The table gives work function and density of states near the Fermi level for 7 films with (11-20) faces, calculated with vdW-DF in SIESTA. All calculations use structures relaxed with PBE.

| crystal | crystal structure | film | work function (eV) | DOS within 0.2 eV of the Fermi level (states/eV per atom) |
|---|---|---|---|---|
| NbN(11-20) | WC type | 10.4 Å | 3.735 | 0.5 |
| Co2NiSiGe(11-20) | P-6m2 | 7.6 Å | 4.589 | 1.1 |
| MoSiC2(11-20) | P3m1 | 7.8 Å | 4.592 | 0.5 |
| Ti2CN(11-20) | R-3m | 6.1 Å | 3.431 | 0.6 |
| Al2CuAg(11-20) | R3m | 5.8 Å | 4.108 | 0.4 |
| ZrHfCN(11-20) | R3m | 4.9 Å | 3.050 | 0.4 |
| ZrAl(11-20) | WC type | 7.7 Å | 2.840 | 0.8 |

Of all entries, MoSiC2(11-20) has the largest work function (4.592 eV) and ZrAl(11-20) the smallest (2.840 eV). Across these crystals, density of states near the Fermi level and work function appear unrelated. For the 3 crystals that contain nitrogen, the work function averages 3.405 eV. The remaining crystals average 4.032 eV.